# Young's modulus, elastic constant C12 and maximum zone-centre phonon frequency without LO shift of crystals that contain cobalt

The table below lists the Young's modulus, elastic constant C12 and maximum zone-centre phonon frequency without LO shift of 8 crystals that contain cobalt, all of which I calculated with r2SCAN in GPAW.

| crystal | structure | Young's modulus (GPa) | C12 (GPa) | max. phonon at Γ, no LO shift (cm⁻¹) |
|---|---|---|---|---|
| CoSi | P2_13 | 334 | 163.03 | 446 |
| MnCo2Si | Heusler | 326 | 181.41 | 328 |
| GaCo | CsCl type | 235 | 180.02 | 244 |
| ZrCoP | half-Heusler | 235 | 108.77 | 300 |
| ZrCoAs | half-Heusler | 230 | 97.11 | 253 |
| CoGe | P2_13 | 224 | 129.26 | 301 |
| AlGaCo | half-Heusler | 133 | 98.41 | 298 |
| CoGe | CsCl type | 116 | 134.16 | 182 |

The maximum zone-centre phonon frequency without LO shift ranges from 182 cm⁻¹ for CoGe (CsCl type) to 446 cm⁻¹ for CoSi. A higher maximum zone-centre phonon frequency without LO shift mostly goes with a higher Young's modulus in this table. Compare CoGe (P2_13) and GaCo. Although the maximum zone-centre phonon frequency without LO shift of CoGe (P2_13) (301 cm⁻¹) is higher than that of GaCo (244 cm⁻¹), the Young's modulus of CoGe (P2_13) (224 GPa) is lower than that of GaCo (235 GPa). The maximum zone-centre phonon frequency without LO shift hardly differs between ZrCoP (300 cm⁻¹) and AlGaCo (298 cm⁻¹), yet the Young's modulus does: 235 GPa against 133 GPa.